For 6 crystals that contain oxygen, the degree of spin polarisation near the Fermi level, mean nearest-neighbour distance and formation energy given below were calculated at the PBE level using the unnamed plane-wave code.

| crystal | structure | degree of spin polarisation (%) | mean nearest-neighbour distance (Å) | formation energy (eV/atom) |
|---|---|---|---|---|
| RuSnPb2O6 | P4/mmm | 7.86 | 2.178 | -1.0869 |
| Sr2NbFeO6 | P4/mmm | 41.72 | 2.117 | -2.5122 |
| SrZrFe2O6 | P4/mmm | 64.15 | 2.027 | -1.9435 |
| SrHfTi2O6 | R32 | 53.29 | 2.027 | -2.8912 |
| Cr2CoAuO4 | C2/m | 99.01 | 1.974 | -1.2303 |
| ScFeO3 | R-3c | 99.03 | 1.939 | -2.1979 |

The formation energy ranges from -2.8912 eV/atom for SrHfTi2O6 to -1.0869 eV/atom for RuSnPb2O6. For these crystals, formation energy and mean nearest-neighbour distance vary largely independently of one another. Separating the table into the 3 crystals that contain strontium and the rest gives mean values of formation energy of -2.4490 eV/atom and -1.5050 eV/atom, respectively.